The table below gives the maximum atomic spin moment, mean nearest-neighbour distance and Fermi velocity of 15 crystals that contain iron. All values were calculated with WC in GPAW 26.7.0.

| crystal | structure | max. spin moment of an atom (μB) | mean nearest-neighbour distance (Å) | mean Fermi velocity (×10⁵ m/s) |
|---|---|---|---|---|
| VFe2Si | Heusler | 0.45 | 2.4188 | 1.620 |
| AlFe2Mo | Heusler | 0.43 | 2.5130 | 1.833 |
| AlFe3 | Fm-3m | 2.31 | 2.4626 | 2.344 |
| Fe3Ge | Cu3Au type | 2.09 | 2.5467 | 2.402 |
| GaFe3 | Cu3Au type | 2.28 | 2.5598 | 2.578 |
| Fe3Ni | Cu3Au type | 1.82 | 2.4734 | 2.590 |
| FeNi | CsCl type | 2.70 | 2.4416 | 2.631 |
| FePd | CsCl type | 2.99 | 2.6086 | 2.829 |
| FeB2 | P6/mmm | 0.61 | 1.8994 | 2.854 |
| FeRh | CsCl type | 3.08 | 2.5801 | 3.028 |
| FeNiPdPt | Pmmm | 3.08 | 2.6301 | 3.208 |
| FePt | CsCl type | 2.93 | 2.6200 | 3.230 |
| FeCo | CsCl type | 2.70 | 2.4348 | 3.448 |
| FeRu | CsCl type | 2.36 | 2.5343 | 4.065 |
| FePt | P4/mmm | 2.82 | 2.6685 | 5.086 |

In most cases, the crystals with a larger mean nearest-neighbour distance are also those with a larger maximum atomic spin moment. One exception is Fe3Ge. Its mean nearest-neighbour distance is larger than that of FeNi (2.5467 Å against 2.4416 Å), and still its maximum atomic spin moment, at 2.09 μB, is smaller than that of FeNi, at 2.70 μB. Likewise, AlFe2Mo does not follow the tendency when set beside FeCo. Although AlFe2Mo has a larger mean nearest-neighbour distance than FeCo (2.5130 Å and 2.4348 Å), its maximum atomic spin moment is smaller, at 0.43 μB against 2.70 μB for FeCo.